The formation energy, density and Young's modulus in this table belong to 20 crystals that contain germanium and result from calculations with PET-MAD-S 1.6 in UPET 0.3.1.

```json
[
  {"crystal": "SiGe7", "structure": "P-43m", "formation energy (eV/atom)": 0.00, "density (g/cm³)": 4.94, "Young's modulus (GPa)": 98.63},
  {"crystal": "Si8GeC7", "structure": "Pm", "formation energy (eV/atom)": 0.39, "density (g/cm³)": 3.34, "Young's modulus (GPa)": 272.25},
  {"crystal": "GaPt6SiGe", "structure": "P-6", "formation energy (eV/atom)": -0.53, "density (g/cm³)": 16.40, "Young's modulus (GPa)": 90.47},
  {"crystal": "TaSi4Ge4C", "structure": "Cm", "formation energy (eV/atom)": 0.31, "density (g/cm³)": 5.13, "Young's modulus (GPa)": 97.95},
  {"crystal": "Mg4SiGe2SnN8", "structure": "P1", "formation energy (eV/atom)": -0.84, "density (g/cm³)": 4.34, "Young's modulus (GPa)": 221.50},
  {"crystal": "Ge2Sn3PbC2", "structure": "R3m", "formation energy (eV/atom)": 0.74, "density (g/cm³)": 6.73, "Young's modulus (GPa)": 42.48},
  {"crystal": "W2Mo2Si5Ge3", "structure": "Pm", "formation energy (eV/atom)": -0.21, "density (g/cm³)": 9.11, "Young's modulus (GPa)": 371.44},
  {"crystal": "Ge3Sn3P8", "structure": "P-6", "formation energy (eV/atom)": 0.08, "density (g/cm³)": 3.69, "Young's modulus (GPa)": 52.62},
  {"crystal": "Si3Ge4Pb", "structure": "P3m1", "formation energy (eV/atom)": 0.14, "density (g/cm³)": 5.06, "Young's modulus (GPa)": 87.67},
  {"crystal": "MoGeS4", "structure": "Imma", "formation energy (eV/atom)": -0.51, "density (g/cm³)": 4.11, "Young's modulus (GPa)": 86.06},
  {"crystal": "ThGeSe", "structure": "I4/mmm", "formation energy (eV/atom)": -1.50, "density (g/cm³)": 8.75, "Young's modulus (GPa)": 136.90},
  {"crystal": "Si4GeC3", "structure": "P-43m", "formation energy (eV/atom)": 0.16, "density (g/cm³)": 3.66, "Young's modulus (GPa)": 309.26},
  {"crystal": "Ta2WGe6", "structure": "C222", "formation energy (eV/atom)": -0.06, "density (g/cm³)": 11.62, "Young's modulus (GPa)": 268.94},
  {"crystal": "PdPtGe2", "structure": "Pmn2_1", "formation energy (eV/atom)": -0.46, "density (g/cm³)": 11.39, "Young's modulus (GPa)": 141.61},
  {"crystal": "CuAg3Ge4P4S4", "structure": "R3m", "formation energy (eV/atom)": -0.18, "density (g/cm³)": 4.62, "Young's modulus (GPa)": 77.44},
  {"crystal": "TiPtGe2", "structure": "Pmn2_1", "formation energy (eV/atom)": -0.48, "density (g/cm³)": 9.64, "Young's modulus (GPa)": 139.58},
  {"crystal": "Pd5Pt3Si7Ge", "structure": "Pm", "formation energy (eV/atom)": -0.57, "density (g/cm³)": 9.57, "Young's modulus (GPa)": 183.33},
  {"crystal": "Si9Ge5", "structure": "Cm", "formation energy (eV/atom)": 0.00, "density (g/cm³)": 3.48, "Young's modulus (GPa)": 125.02},
  {"crystal": "GeSn3F8", "structure": "C2", "formation energy (eV/atom)": -2.35, "density (g/cm³)": 4.59, "Young's modulus (GPa)": 17.22},
  {"crystal": "Ba2Si3Ge", "structure": "Imm2", "formation energy (eV/atom)": -0.45, "density (g/cm³)": 4.53, "Young's modulus (GPa)": 60.14}
]
```

The Young's modulus is highest for W2Mo2Si5Ge3, at 371.44 GPa, and lowest for GeSn3F8, at 17.22 GPa. The Young's modulus goes up and down with no clear dependence on the density.